## Calculated elastic constant C33 and mean nearest-neighbour distance of crystals that contain magnesium

Calculations with PET-OMat-S in UPET supply the elastic constant C33 and mean nearest-neighbour distance of the 9 crystals that contain magnesium gathered in the following table.

| crystal | C33 (GPa) | mean nearest-neighbour distance (Å) |
|---|---|---|
| MgTiN2 (P3m1) | 395 | 2.03 |
| MgAgP (P-62m) | 122 | 2.64 |
| Mg2ZnAs2 (I4/mmm) | 119 | 2.49 |
| Mg7CdTe2S6 (P3m1) | 77 | 2.51 |
| Mg4Hg4Se3S5 (R3m) | 76 | 2.54 |
| MgRhAs2 (R3m) | 63 | 2.42 |
| MgZnHgTe3 (P3m1) | 63 | 2.76 |
| Mg3HgTe3Se (R3m) | 59 | 2.77 |
| NaMgSb (P4/nmm) | 47 | 3.01 |

In general, a higher elastic constant C33 goes with a smaller mean nearest-neighbour distance, though not in every case. An exception appears with MgAgP and MgRhAs2. Although MgAgP has the higher elastic constant C33 (122 GPa against 63 GPa), its mean nearest-neighbour distance of 2.64 Å is larger than the 2.42 Å of MgRhAs2.